How crystals that contain nitrogen compare in c-axis lattice thermal conductivity at 300 K, electronic permittivity and effective hole mass

Using PBEsol as implemented in Quantum ESPRESSO 7.5, we computed the c-axis lattice thermal conductivity at 300 K, electronic permittivity and effective hole mass of 9 crystals that contain nitrogen, and the table shows them side by side.

```
crystal	structure	c-axis lattice thermal conductivity at 300 K (W/(m K))	electronic relative permittivity	hole mass (mₑ)
YInN2	I4_1/amd	9.0	9.3	0.6
ScInN2	R3m	35.8	7.1	0.9
ScInN2	P-4m2	37.4	6.9	1.1
ScInN2	I4_1/amd	11.4	9.5	0.6
ScInN2	P3m1	40.6	6.9	0.4
Al2GaN3	P3m1	78.8	5.0	0.7
ZnGeN2	I-42d	67.4	6.1	0.4
MgGeN2	I-42d	62.1	5.1	0.5
AlBN2	R3m	39.6	4.8	0.8
```

Crystals with a higher electronic permittivity tend to have a lower c-axis lattice thermal conductivity at 300 K. One pair that goes against it is ZnGeN2 and AlBN2. Although ZnGeN2 has the higher electronic permittivity, 6.1 compared with 4.8, its c-axis lattice thermal conductivity at 300 K of 67.4 W/(m K) is higher than the 39.6 W/(m K) of AlBN2.

At the top stands Al2GaN3, whose c-axis lattice thermal conductivity at 300 K of 78.8 W/(m K) is the highest in the table. At the other end lies YInN2, at 9.0 W/(m K). The 5 crystals that contain indium have a mean c-axis lattice thermal conductivity at 300 K of 26.8 W/(m K), against 62.0 W/(m K) for the rest.